All 10 strontium-doped crystals in the table were calculated in SevenNet with SevenNet-l3i5, and the distance to the site's neighbours and substitution energy given are the resulting values.

| crystal | crystal structure | defect | mean distance to neighbours (Å) | substitution energy (eV) |
|---|---|---|---|---|
| NaPt2 | cubic Laves | Sr-doped, cell of 24 atoms | 3.235 | -1.982 |
| CsRbCl2 | P4/mmm | Sr-doped, +2% biaxial strain in the (001) plane, cell of 32 atoms | 3.229 | -1.501 |
| RbZn4As3 | P4/mmm | Sr-doped, cell of 32 atoms | 3.901 | -0.872 |
| Ba4Ta2O9 | P6_3/m | Sr-doped, cell of 30 atoms | 2.466 | -0.626 |
| CaSnO3 | cubic perovskite | Sr-doped, cell of 40 atoms | 2.899 | -0.556 |
| BaRh2 | cubic Laves | Sr-doped, cell of 24 atoms | 3.288 | -0.343 |
| BaH2 | fluorite | Sr-doped, cell of 48 atoms | 2.608 | 0.058 |
| Ca2Sn | Pnma | Sr-doped, cell of 24 atoms | 3.300 | 0.195 |
| LaSn3 | Cu3Au type | Sr-doped, cell of 32 atoms | 3.422 | 0.775 |
| AlN | rock salt | Sr-doped, cell of 54 atoms | 2.269 | 6.819 |

Across these crystals, the substitution energy and the distance to the site's neighbours do not appear to be related in any obvious way. The substitution energy ranges from -1.982 eV for Sr-doped NaPt2 up to 6.819 eV for Sr-doped AlN.

All defects are taken as neutral, with energies referred to the pure elements for any atoms added or removed.